# Maximum atomic spin moment and density of states near the Fermi level for a set of crystals of space group P-62m that contain phosphorus

Below are 7 crystals of space group P-62m that contain phosphorus. Their maximum atomic spin moment and density of states near the Fermi level were calculated using PBE as implemented in GPAW. The mean atomic mass is not a calculated result but follows from the formula.

```
crystal  max. spin moment of an atom (μB)  DOS within 0.2 eV of the Fermi level (states/eV per atom)  mean atomic mass (u)
FeCuP                               1.900                                                      0.511                    50
ZrFeP                               1.239                                                      0.512                    59
FeNiP                               1.369                                                      0.597                    49
MnPtP                               3.142                                                      0.664                    94
FeAuP                               2.560                                                      0.807                    95
MnAuP                               3.697                                                      0.811                    94
FeAgP                               2.578                                                      0.916                    65
```

In most cases a crystal with a higher density of states near the Fermi level also has a larger maximum atomic spin moment. The tendency does not hold for ZrFeP against FeCuP: the density of states near the Fermi level is higher for ZrFeP (0.512 states/eV per atom against 0.511 states/eV per atom), whereas its maximum atomic spin moment is smaller (1.239 μB against 1.900 μB). The maximum atomic spin moment along FeCuP 1.900 μB, FeAgP 2.578 μB, FeAuP 2.560 μB, in which only one element changes down its group, follows no single direction. FeAuP and MnAuP are close in density of states near the Fermi level, 0.807 states/eV per atom against 0.811 states/eV per atom, but not in maximum atomic spin moment, 2.560 μB against 3.697 μB.